## Computed formation energy, maximum zone-centre phonon frequency without LO shift and density of states near the Fermi level of selected crystals of space group I4/mmm

Listed here are 10 crystals of space group I4/mmm with their formation energy, maximum zone-centre phonon frequency without LO shift and density of states near the Fermi level. The values were calculated with LDA, using SIESTA. The column of mean atomic mass is fixed by the formula of each crystal and is not a computed result.

| crystal | formation energy (eV/atom) | max. phonon at Γ, no LO shift (cm⁻¹) | mean atomic mass (u) | DOS within 0.2 eV of the Fermi level (states/eV per atom) |
|---|---|---|---|---|
| Cr2In | 0.2828 | 354.71 | 73 | 0.89 |
| Cr2Al | −0.1127 | 402.89 | 44 | 0.83 |
| CdBi2 | 0.1421 | 107.85 | 177 | 0.55 |
| MgN2 | −0.2841 | 1497.19 | 17 | 0.52 |
| SrN2 | −1.0967 | 1541.53 | 39 | 0.48 |
| WGe2 | 0.0117 | 278.54 | 110 | 0.29 |
| CuAuSn | −0.0737 | 209.22 | 126 | 0.29 |
| NbAl3 | −0.4358 | 369.79 | 43 | 0.13 |
| Li4AsI | −0.6972 | 381.21 | 38 | 0.10 |
| WSi2 | −0.4366 | 459.47 | 80 | 0.08 |

The mean atomic mass and the maximum zone-centre phonon frequency without LO shift broadly move in opposite directions: where the former is higher, the latter is usually lower. Compared with NbAl3, WSi2 has the higher mean atomic mass (80 u against 43 u) and yet the higher maximum zone-centre phonon frequency without LO shift (459.47 cm⁻¹ against 369.79 cm⁻¹). The maximum zone-centre phonon frequency without LO shift is highest for SrN2 and lowest for CdBi2, the two values being 1541.53 cm⁻¹ and 107.85 cm⁻¹.